The table lists the effective electron mass and minimum direct gap of 6 crystals that contain lead, which we calculate with LDA in PySCF. We take the crystal structures as relaxed with r2SCAN and do not relax them again. The mean atomic mass does not come from the calculations. It follows from the formula.

```
crystal         structure  electron mass (mₑ)  minimum direct gap (eV)  mean atomic mass (u)
CdPbS2               P3m1                0.37                     1.67                 95.93
CsPbBr3  cubic perovskite                0.19                     1.40                115.96
RbPbBr3  cubic perovskite                0.18                     1.39                106.48
KPbBr3   cubic perovskite                0.18                     1.38                 97.20
CdPbSe2              P3m1                0.33                     1.38                119.39
CdPbTe2              P3m1                0.30                     1.21                143.70
```

The minimum direct gap spans from 1.21 eV for CdPbTe2 to 1.67 eV for CdPbS2. In most cases a higher mean atomic mass comes with a smaller minimum direct gap. A comparison of CsPbBr3 and KPbBr3 runs against this tendency. CsPbBr3 has the higher mean atomic mass of the two (115.96 u against 97.20 u), while its minimum direct gap (1.40 eV) is larger than that of KPbBr3 (1.38 eV).